Calculations with LDA in SIESTA yield the ionisation energy, band gap and electron affinity of 8 films with (11-20) faces, which the table collects. Before these calculations, the structures were relaxed with PBE.

```
crystal            crystal structure             film  ionisation energy (eV)  band gap (eV)  electron affinity (eV)
InGaZnO4(11-20)                  R3m            8.4 Å                     6.5          1.339                    5.13
AlInCu2Se4(11-20)              P-3m1            5.9 Å                     5.7          1.019                    4.65
InAuTe2(11-20)                  P3m1            6.9 Å                     5.2          0.797                    4.35
Mg3Se2S(11-20)                  P3m1            4.2 Å                     6.6          3.229                    3.37
Al2InN3(11-20)                  P3m1            9.8 Å                     5.5          1.190                    4.26
ZnGeN2(11-20)                    R3m            8.1 Å                     5.8          0.392                    5.37
Ga2SbAs(11-20)                   R3m            6.4 Å                     4.9          0.180                    4.76
SiGe(11-20)                     R-3m  6.0 Å, H-capped                     4.8          1.365                    3.45
```

- The largest band gap in the table belongs to Mg3Se2S(11-20), the smallest band gap to Ga2SbAs(11-20).
- As a tendency, the band gap is smaller in those crystals whose electron affinity is larger.
- InGaZnO4(11-20) and InAuTe2(11-20) go against this tendency: InGaZnO4(11-20) has the larger electron affinity of the two (5.13 eV against 4.35 eV), yet its band gap, 1.339 eV, is larger than that of InAuTe2(11-20), 0.797 eV.